The table below lists the elastic constant C13, volume per atom, bulk modulus and Young's modulus of 12 crystals of three elements, as calculated with MACE-MPA-0 in MACE.

| crystal | C13 (GPa) | volume per atom (Å³) | bulk modulus (GPa) | Young's modulus (GPa) |
|---|---|---|---|---|
| TiTa3O8 (P4/mmm) | 145.80 | 10.31 | 265.6 | 161.0 |
| ZrTiN2 (P4/mmm) | 140.00 | 11.13 | 254.2 | 321.9 |
| TiCo2Ni (P4/mmm) | 169.57 | 11.76 | 214.7 | 292.2 |
| Si5PbC6 (P3m1) | 107.05 | 11.79 | 204.5 | 296.2 |
| NiPt3Si4 (I4mm) | 138.20 | 13.82 | 195.1 | 182.3 |
| Ti5SiC6 (P31m) | 83.26 | 11.80 | 174.7 | 214.4 |
| ZrSiC2 (P3m1) | 109.05 | 13.43 | 145.5 | 79.8 |
| Al6P2C3 (R-3m) | 78.04 | 14.40 | 123.7 | 121.2 |
| Ni6Pb2B (P-62m) | 78.23 | 13.65 | 98.8 | 23.4 |
| NiCuSn2 (P3m1) | 56.55 | 18.43 | 86.4 | 92.0 |
| AlAuS2 (R-3m) | 54.17 | 19.90 | 81.8 | 82.5 |
| BaSrH4 (P4/mmm) | 17.50 | 18.78 | 31.8 | 56.4 |

The elastic constant C13 ranges from 17.50 GPa for BaSrH4 to 169.57 GPa for TiCo2Ni. A tendency can be seen for the elastic constant C13 to be higher in those crystals whose bulk modulus is higher. TiTa3O8 and TiCo2Ni illustrate that the relation is not strict: TiTa3O8 has the higher bulk modulus of the two (265.6 GPa against 214.7 GPa), yet the lower elastic constant C13 (145.80 GPa against 169.57 GPa). For the subset of 4 crystals that contain titanium, the average elastic constant C13 amounts to 134.66 GPa, whereas the other crystals give an average of 79.85 GPa.